The following 11 crystals of space group P3m1 are shown with elastic constant C12 and elastic constant C44. The calculations used LDA and were run in GPAW. The mean atomic mass was not calculated with the other values. It is taken from the formula.

| crystal | mean atomic mass (u) | C12 (GPa) | C44 (GPa) |
|---|---|---|---|
| YScAlN3 | 33.81 | 139.2 | 134.68 |
| AlGa2P3 | 43.23 | 58.3 | 44.93 |
| Al2InP3 | 43.62 | 53.6 | 36.94 |
| Al3SbP2 | 44.11 | 47.6 | 34.03 |
| Si2GeSnC2 | 45.26 | 67.9 | 49.12 |
| HfSiC2 | 57.65 | 106.7 | 46.70 |
| Al2InAs3 | 65.59 | 44.0 | 31.76 |
| In3AsP2 | 80.22 | 47.0 | 28.37 |
| Al2InSb3 | 89.01 | 31.7 | 24.32 |
| Cd2TeSe | 107.85 | 43.2 | 12.79 |
| MgHg2Te3 | 134.71 | 36.5 | 11.44 |

The elastic constant C44 and the elastic constant C12 tend to go together. A higher elastic constant C44 usually comes with a higher elastic constant C12. Si2GeSnC2 and HfSiC2 go against this. The elastic constant C44 of Si2GeSnC2 is higher, 49.12 GPa against 46.70 GPa. Yet its elastic constant C12 is lower, 67.9 GPa against 106.7 GPa. The elastic constant C44 ranges from 11.44 GPa for MgHg2Te3 to 134.68 GPa for YScAlN3.